Below are 11 crystals that contain aluminium. Their density and mean nearest-neighbour distance were computed at the HSEsol level with the unnamed plane-wave code. The calculations do not produce the mean atomic mass. That value is fixed by the composition of each crystal.

| crystal | density (g/cm³) | mean nearest-neighbour distance (Å) | mean atomic mass (u) |
|---|---|---|---|
| Al3NiCuRh (Amm2) | 6.594 | 2.4237 | 51.0 |
| Lu2AlSi2 (Immm) | 7.706 | 2.6150 | 86.6 |
| Hf2AlSi2 (Immm) | 8.934 | 2.5432 | 88.0 |
| Zr3Al3PdRh2 (P-62m) | 7.301 | 2.6425 | 74.1 |
| Al3Mo4 (P6/mmm) | 7.644 | 2.5241 | 66.4 |
| Zr3Al3PdIr2 (P-62m) | 9.201 | 2.6512 | 93.9 |
| AlRu (CsCl type) | 8.245 | 2.5586 | 64.0 |
| Al3Pt (Cu3Au type) | 7.812 | 2.7477 | 69.0 |
| Cr2Al (I4/mmm) | 6.073 | 2.4088 | 43.7 |
| Al3NiCuRu (Amm2) | 6.571 | 2.4281 | 50.7 |
| Nb4Al3 (P6/mmm) | 6.594 | 2.5996 | 64.7 |

There is a general trend between the density and the mean atomic mass. It is not strict, but a higher density mostly means a higher mean atomic mass. An example against the trend is AlRu compared with Zr3Al3PdRh2. With 8.245 g/cm³ against 7.301 g/cm³, AlRu has the higher density. Its mean atomic mass, however, is lower: 64.0 u against 74.1 u. The atoms of Zr3Al3PdRh2 take up more room, 16.9 Å³ per atom against 12.9 Å³ for AlRu. This is why Zr3Al3PdRh2 is the less dense crystal. Its heavier atoms are not enough to change that. Density depends only on mass and volume per atom. The density ranges from 6.073 g/cm³ for Cr2Al to 9.201 g/cm³ for Zr3Al3PdIr2. So Zr3Al3PdIr2 has the highest value, and Cr2Al has the lowest. Two crystals can match in the density and still differ in the mean atomic mass. For Lu2AlSi2 and Al3Mo4 the densities are 7.706 g/cm³ and 7.644 g/cm³. The mean atomic masses are 86.6 u and 66.4 u.